# Calculated mean nearest-neighbour distance and density, crystals of three elements

This table holds mean nearest-neighbour distance and density of 16 crystals of three elements. None of it is measured. I calculated everything with PBE in the unnamed plane-wave code. The mean atomic mass column comes straight from the formula.

| crystal | mean nearest-neighbour distance (Å) | mean atomic mass (u) | density (g/cm³) |
|---|---|---|---|
| HfTi3S8 (P-4m2) | 2.4501 | 48.21 | 4.235 |
| CrHO2 (Pnma) | 1.4006 | 21.25 | 4.253 |
| TiVO4 (Cmmm) | 1.9338 | 27.13 | 4.353 |
| ScInO3 (R32) | 2.1146 | 41.55 | 5.480 |
| LaY4As5 (R-3m) | 2.9389 | 86.91 | 5.623 |
| B2SbAs (P-4m2) | 2.1575 | 54.58 | 5.641 |
| Ba3V2O7 (I4/mmm) | 2.1612 | 52.16 | 6.180 |
| ZnHg2S3 (Imm2) | 2.4385 | 93.79 | 6.384 |
| GaInN2 (I-42d) | 2.0300 | 53.14 | 6.417 |
| GdAl7Au3 (R-3c) | 2.6584 | 85.18 | 7.727 |
| LaGd3O6 (P3m1) | 2.3525 | 70.67 | 7.821 |
| Ru4Si3Ge (P2_1) | 2.4095 | 70.15 | 8.551 |
| LuTaO4 (Pnc2) | 1.9693 | 69.99 | 9.050 |
| SrTa3C6 (R3m) | 1.7394 | 70.25 | 9.277 |
| Ru4SiGe3 (R3) | 2.4404 | 81.28 | 9.438 |
| Hf4Ta2In5 (C2/c) | 2.9369 | 150.00 | 11.433 |

The mean nearest-neighbour distance is largest for LaY4As5, with 2.9389 Å, and smallest for CrHO2, with 1.4006 Å. A higher mean atomic mass tends to go with a larger mean nearest-neighbour distance, though not in every case. SrTa3C6 and HfTi3S8 go against this. SrTa3C6 has the higher mean atomic mass (70.25 u against 48.21 u), yet its mean nearest-neighbour distance is smaller: 1.7394 Å against 2.4501 Å.

Volumes from PBE tend to be a little too large. The densities are therefore slightly too low.